## Calculated minimum direct gap and effective hole mass for crystals of three elements

This table covers 12 crystals of three elements. Its columns give the minimum direct gap and effective hole mass. The numbers come from PBE calculations run in Elk 10.4.9. The structures used here were not relaxed with the same method. They were relaxed beforehand with r2SCAN. Note the mean atomic mass in the table. It depends only on the formula and is not a calculation result.

| crystal | mean atomic mass (u) | minimum direct gap (eV) | hole mass (mₑ) |
|---|---|---|---|
| Zn4TeSe3 (P-43m) | 78 | 1.05 | 0.208 |
| La2SO2 (P-3m1) | 68 | 3.19 | 1.621 |
| Al2SbAs (P-4m2) | 63 | 0.72 | 0.190 |
| LuYO3 (P3m1) | 62 | 4.20 | 0.892 |
| AlIn3P4 (P-43m) | 62 | 1.20 | 0.224 |
| CdZnS2 (R3m) | 60 | 1.33 | 0.354 |
| NaTaN2 (R-3m) | 58 | 1.92 | 0.350 |
| ScAgO2 (R-3m) | 46 | 2.84 | 0.686 |
| NaSbN2 (R-3m) | 43 | 2.09 | 1.787 |
| NaNbN2 (R-3m) | 36 | 1.34 | 0.318 |
| TiSiC2 (R3m) | 25 | 1.39 | 1.437 |
| B2PN (P-4m2) | 17 | 0.51 | 0.281 |

A pattern appears when we sort by minimum direct gap. As the minimum direct gap becomes larger, the effective hole mass mostly becomes larger. Some crystals may break the pattern. Be careful with this trend. For LuYO3, the minimum direct gap is 4.20 eV and the effective hole mass is 0.892 mₑ. For NaSbN2, the minimum direct gap is 2.09 eV and the effective hole mass is 1.787 mₑ. Here the larger minimum direct gap comes with an effective hole mass that is smaller.